## Calculated Young's modulus, elastic constant C11 and elastic constant C44 of crystals of two elements

This table holds 12 crystals of two elements. Each row gives the Young's modulus, elastic constant C11 and elastic constant C44, calculated with rev-vdW-DF2 in VASP 6.6.1.

```
crystal             Young's modulus (GPa)  C11 (GPa)  C44 (GPa)
HSe (P4_12_12)                      16.68      18.34       12.2
HgCl (I4/mmm)                       20.18      21.35        8.4
HgF (I4/mmm)                        39.45      42.39       11.3
NiBr2 (R-3m)                        37.18      84.36        6.0
GeSe (P6_3mc)                       50.16      96.99       12.8
SnSe2 (CdI2 type)                   45.84      97.96        9.7
SnS2 (R-3m)                         51.03     120.54        8.3
LuGa3 (Cu3Au type)                  99.08     122.08       39.6
BAs (zinc blende)                  282.23     266.63      144.1
AlRu (CsCl type)                   281.46     328.05      128.2
AlN (wurtzite)                     304.91     381.50      112.8
WO3 (ReO3 type)                    321.34     626.05       66.5
```

- At the top of the elastic constant C44 scale stands BAs, with 144.1 GPa. At the bottom stands NiBr2, with 6.0 GPa.
- The elastic constant C44 and the Young's modulus tend to rise together. A higher elastic constant C44 usually goes with a higher Young's modulus.
- An exception is HSe against SnS2: HSe has the higher elastic constant C44 of the two (12.2 GPa against 8.3 GPa), yet its Young's modulus of 16.68 GPa is lower than that of SnS2 (51.03 GPa).
- Group the crystals. Those that contain selenium (3 of them) average 11.6 GPa in elastic constant C44. The remaining ones average 58.4 GPa.